Calculated values of the densities of states near the Fermi level follow for 14 crystals of space group I4mm. The method is PBEsol, and the program is FLEUR MaX-R8.1. Before these calculations, the structures were relaxed with r2SCAN. Mean atomic masses are obtained from the formulas, independently of any calculation.

```
crystal     mean atomic mass (u)  DOS within 0.2 eV of the Fermi level (states/eV per atom)
ZrTi3NbN5                   39.8                                                       0.38
Ti3NbMoN5                   40.2                                                       0.48
ZrTiMoN3                    46.2                                                       0.49
HfTi3NbN5                   48.5                                                       0.37
NiCu3Ru                     70.1                                                       1.02
SrNiGe3                     72.8                                                       0.34
SrRhGe3                     81.7                                                       0.36
LaIrSi3                     83.1                                                       0.33
NbW2Si3Ge3                  84.7                                                       0.25
W2MoSi3Ge3                  85.1                                                       0.17
BaAl2AuGe                   92.2                                                       0.29
BaAuSi2Ge                   92.6                                                       0.24
BaIn2AuGe                  127.3                                                       0.34
In4BiSb3                   129.2                                                       0.34
```

- In most cases, a crystal whose density of states near the Fermi level is higher has a lower mean atomic mass.
- An exception: BaIn2AuGe, with a higher density of states near the Fermi level than NbW2Si3Ge3 (0.34 states/eV per atom against 0.25 states/eV per atom), has a mean atomic mass of 127.3 u, which is higher than the 84.7 u of NbW2Si3Ge3.
- Likewise, In4BiSb3 has a higher density of states near the Fermi level than W2MoSi3Ge3 (0.34 states/eV per atom vs. 0.17 states/eV per atom) and nevertheless a higher mean atomic mass (129.2 u vs. 85.1 u).
- Averaged over the 7 crystals that contain germanium, the density of states near the Fermi level is 0.28 states/eV per atom. Averaged over the others, it is 0.49 states/eV per atom.
- Highest value of density of states near the Fermi level: NiCu3Ru, 1.02 states/eV per atom. Lowest value: W2MoSi3Ge3, 0.17 states/eV per atom.